The table lists the distance to the site's neighbours, change in volume per atom and substitution energy of 11 point defects in crystals that contain tungsten, which we calculate with PET-OMat-S in UPET.

| crystal | crystal structure | defect | mean distance to neighbours (Å) | change in volume (%) | substitution energy (eV) |
|---|---|---|---|---|---|
| W2C | P-31m | Cr-doped, cell of 27 atoms | 2.027 | -1.087 | -0.079 |
| ZrWC | P3m1 | Ti-doped, cell of 27 atoms | 2.171 | -1.300 | -0.174 |
| WN | P6_3/mmc | Mn-doped, cell of 32 atoms | 2.201 | -0.888 | -0.529 |
| Nb2W2CN3 | Pm | Mn-doped, cell of 24 atoms | 2.253 | -0.926 | 0.466 |
| W3MoSi8 | Pmmm | Ni-doped, cell of 24 atoms | 2.603 | -0.210 | 1.338 |
| WMoSi4 | P2 | Ge-doped, cell of 36 atoms | 2.662 | 0.557 | 0.767 |
| WSi2 | I4/mmm | Na-doped, cell of 48 atoms | 2.687 | 0.880 | 4.509 |
| WSiGe | Cm | Ga-doped, cell of 36 atoms | 2.715 | 0.500 | 0.389 |
| Al10WMo | P312 | Fe-doped, cell of 48 atoms | 2.738 | -0.561 | 0.610 |
| Al5CuWMo | P4/mmm | Cr-doped, cell of 32 atoms | 2.778 | -0.544 | 0.067 |
| Nb3W | Pmmm | Re-doped, −0.8% biaxial strain in the (100) plane, cell of 32 atoms | 2.788 | -0.667 | -0.778 |

Na-doped WSi2 has the highest substitution energy in the table, 4.509 eV, and Re-doped Nb3W has the lowest substitution energy, -0.778 eV. We see substitution energy and change in volume per atom move together in most rows: a crystal with a higher substitution energy usually has a larger change in volume per atom. Cr-doped W2C and Re-doped Nb3W go against this tendency: Cr-doped W2C has the higher substitution energy (-0.079 eV against -0.778 eV), yet its change in volume per atom is smaller, -1.087 % against -0.667 %. The mean substitution energy comes to 1.751 eV for the 4 crystals that contain silicon and to -0.060 eV for the others.